# Grüneisen parameter, elastic constant C11, Poisson's ratio and lattice parameter a for a set of crystals with the Heusler structure

The Grüneisen parameter, elastic constant C11, Poisson's ratio and lattice parameter a in this table were calculated for 14 crystals with the Heusler structure with PET-OMAD-S. The calculations were run in UPET.

```
crystal	Grüneisen parameter at 300 K	C11 (GPa)	Poisson's ratio	a (Å)
YAu2Sn	2.65	100.0	0.4261	6.9254
YPd2Sn	3.26	142.7	0.3912	6.6899
ZrCdAg2	2.25	126.7	0.3560	6.6544
NbWMo2	1.58	406.4	0.3344	6.3327
ZrAlCu2	1.88	160.7	0.3618	6.1697
TiInCu2	2.09	148.5	0.3434	6.1633
HfAlCu2	1.85	167.5	0.3559	6.1376
V2RuW	1.63	427.5	0.2937	6.0175
LiGa2Ir	1.90	137.6	0.3781	6.0124
VInFe2	2.10	305.0	0.3351	5.8874
LiAlCu2	1.76	107.0	0.3093	5.8153
LiZnCu2	1.92	94.0	0.3857	5.7780
VGaFe2	1.87	363.4	0.2809	5.6448
VAlFe2	1.66	394.2	0.2562	5.6397
```

The Grüneisen parameter ranges from 1.58 for NbWMo2 to 3.26 for YPd2Sn. Where the Poisson's ratio is higher, the Grüneisen parameter is mostly larger as well. Not every pair follows the pattern. For ZrAlCu2 and VInFe2, the Poisson's ratios are 0.3618 and 0.3351, so ZrAlCu2 has the higher Poisson's ratio, yet the Grüneisen parameters are 1.88 and 2.10, and the Grüneisen parameter of ZrAlCu2 is the smaller one.